We look at the elastic constant C13 and Grüneisen parameter of 17 crystals that contain oxygen. The numbers are calculated, not measured. The method is PET-OMAD-S, and the program is UPET.

| crystal | structure | C13 (GPa) | Grüneisen parameter at 300 K |
|---|---|---|---|
| InAsO4 | I4_1/a | 106.94 | 1.371 |
| MgO | wurtzite | 96.96 | 0.590 |
| AlBO3 | R-3c | 85.54 | 1.227 |
| CaMgC2O6 | R-3 | 58.02 | 0.924 |
| MoPbO4 | I4_1/a | 50.30 | 1.510 |
| Ag2O | CdI2 type | 120.39 | 1.483 |
| LaScO3 | P-6m2 | 64.24 | 2.381 |
| Y2O3 | P-3m1 | 98.82 | 2.014 |
| HfSiO4 | I4_1/amd | 147.35 | 0.671 |
| BNO4 | I-4 | 90.30 | 0.839 |
| SnSiO4 | I-4 | 15.79 | 0.237 |
| Rb2HgO2 | I4/mmm | 20.39 | 1.409 |
| CdGeO3 | R-3 | 99.20 | 1.394 |
| Rb3VO8 | I-42m | 18.11 | 1.636 |
| CO2 | P4_32_12 | 61.09 | 1.060 |
| Ti2O3 | R-3c | 184.81 | 1.340 |
| ZnSiO3 | R-3 | 96.36 | 1.548 |

For these crystals, the elastic constant C13 and the Grüneisen parameter appear unrelated. MgO and Y2O3 are a useful pair. They share nearly the same elastic constant C13 (96.96 GPa and 98.82 GPa). Yet their Grüneisen parameter is clearly different (0.590 and 2.014). The range of the elastic constant C13 runs from 15.79 GPa for SnSiO4 to 184.81 GPa for Ti2O3.